All values in the table were calculated with r2SCAN in VASP and give the band gap and mean nearest-neighbour distance of 17 crystals of space group P6_3mc.

| crystal | band gap (eV) | mean nearest-neighbour distance (Å) |
|---|---|---|
| Sr2AlInSn2 | 0.00 | 3.0100 |
| WC | 0.00 | 1.9970 |
| AlIn3N4 | 0.96 | 1.9875 |
| K6ZnS4 | 2.40 | 2.8189 |
| Ga2InAs3 | 0.27 | 2.4864 |
| NaSnP | 0.88 | 2.7243 |
| Si3GeC2 | 0.00 | 1.9748 |
| NbTlC2 | 0.43 | 2.0801 |
| TiNbAlC | 0.00 | 2.3175 |
| K6ZnSe4 | 2.11 | 2.9418 |
| Ga2InSb3 | 0.00 | 2.6918 |
| H4NF | 6.60 | 1.1432 |
| NbSiC2 | 0.00 | 1.9593 |
| Cd2TeS | 0.46 | 2.6226 |
| K6ZnTe4 | 1.99 | 3.1501 |
| ZnHgSe2 | 0.21 | 2.5135 |
| NbGaC2 | 0.40 | 2.0199 |

No clear relation between band gap and mean nearest-neighbour distance appears in these data.